# Computed mean nearest-neighbour distance and density of states near the Fermi level across crystals of space group P-3m1

We ran PBEsol calculations in VASP for 15 crystals of space group P-3m1, and the table shows the resulting mean nearest-neighbour distance and density of states near the Fermi level. The mean atomic mass column needs no calculation of its own, since the formula fixes it.

```
crystal	mean atomic mass (u)	mean nearest-neighbour distance (Å)	DOS within 0.2 eV of the Fermi level (states/eV per atom)
CdCu2SiO4	41	1.8856	0.417
HfTi2C2N	52	2.1657	0.241
TaW2MoN4	88	2.1756	0.418
Ti4Ga2CN	45	2.2520	0.412
CrFeP2	42	2.2536	0.675
ZnSn2O3	58	2.3397	0.165
Co2NiCu3	61	2.3990	1.031
NiGeS2	49	2.4204	0.619
Cu5Pt	85	2.5224	0.329
ZnCu5	64	2.5274	0.297
Ge2Pb	117	2.5347	0.154
Cu2Ir	106	2.5426	0.693
Al2InPt	91	2.5677	0.322
Mn3FeTe4	91	2.6682	0.763
YMn2Sb2	88	2.6869	0.646
```

Looking at mean nearest-neighbour distance and mean atomic mass side by side, most crystals with a larger mean nearest-neighbour distance also show a higher mean atomic mass. An example that goes the other way: the mean nearest-neighbour distance of NiGeS2 (2.4204 Å) is larger than that of TaW2MoN4 (2.1756 Å), and still NiGeS2 has a lower mean atomic mass, 49 u compared with 88 u. The same happens with YMn2Sb2 and Ge2Pb. Although YMn2Sb2 has a larger mean nearest-neighbour distance than Ge2Pb (2.6869 Å versus 2.5347 Å), its mean atomic mass of 88 u is lower than that of Ge2Pb, which is 117 u. Of all entries, CdCu2SiO4 has the smallest mean nearest-neighbour distance and YMn2Sb2 the largest, at 1.8856 Å and 2.6869 Å respectively.